**Films that contain bromine and their calculated ionisation energy, minimum direct gap and electron affinity**

We calculate the ionisation energy, minimum direct gap and electron affinity of 6 films that contain bromine with LDA, using VASP 6.6.1, and collect the values in the table below. The crystal structures come from an earlier relaxation with PBEsol.

| crystal | crystal structure | film | ionisation energy (eV) | minimum direct gap (eV) | electron affinity (eV) |
|---|---|---|---|---|---|
| GaAgBrN(11-20) | R3m | 10.0 Å | 6.458 | 0.660 | 5.8 |
| TlSbPBr(11-20) | R3m | 6.0 Å | 5.178 | 1.013 | 4.2 |
| CsRbSiI5Br(010) | Imm2 | 15.9 Å | 5.761 | 0.228 | 5.5 |
| CuAgBrCl(11-20) | P3m1 | 7.9 Å | 5.814 | 1.081 | 4.7 |
| Cs3I2Br(110) | P4/mmm | 9.4 Å | 5.213 | 3.386 | 1.8 |
| Sr2Ca2H7Br(010) | – | 14 Å, Br at the surface | 5.962 | 3.085 | 3.1 |

On the whole, the minimum direct gap falls as the electron affinity rises, with some exceptions. Compared with CsRbSiI5Br(010), GaAgBrN(11-20) has a larger electron affinity, 5.8 eV against 5.5 eV, but a minimum direct gap that is larger, 0.660 eV against 0.228 eV. The electron affinity is largest for GaAgBrN(11-20), at 5.8 eV, and smallest for Cs3I2Br(110), at 1.8 eV.